**Crystals that contain oxygen: calculated effective electron masses**

The following table gives effective electron masses for 7 crystals that contain oxygen. The values were obtained with PBE+D3, as implemented in CP2K. The crystal structures were relaxed beforehand with PBE. The mean atomic mass is derived from the composition and does not depend on the calculations.

```
crystal    structure  electron mass (mₑ)  mean atomic mass (u)
Mg3Zn2O5        C2/m                0.27                 28.37
MgAl4SnO8      F-43m                2.87                 27.07
SiCO4             Cc                0.58                 17.35
AlInO3          R-3c                0.26                 37.96
SiO2          P6_222                0.52                 20.03
AlGaO3          R-3c                0.30                 28.94
LuAl3O6           R3                0.37                 35.19
```

In general, the effective electron mass is smaller where the mean atomic mass is higher. LuAl3O6 and Mg3Zn2O5 run against this tendency. The mean atomic mass is 35.19 u for LuAl3O6 and 28.37 u for Mg3Zn2O5, but the effective electron mass of LuAl3O6, 0.37 mₑ, is larger than that of Mg3Zn2O5, 0.27 mₑ. MgAl4SnO8 shows the largest effective electron mass in the table, 2.87 mₑ, while AlInO3 shows the smallest, 0.26 mₑ.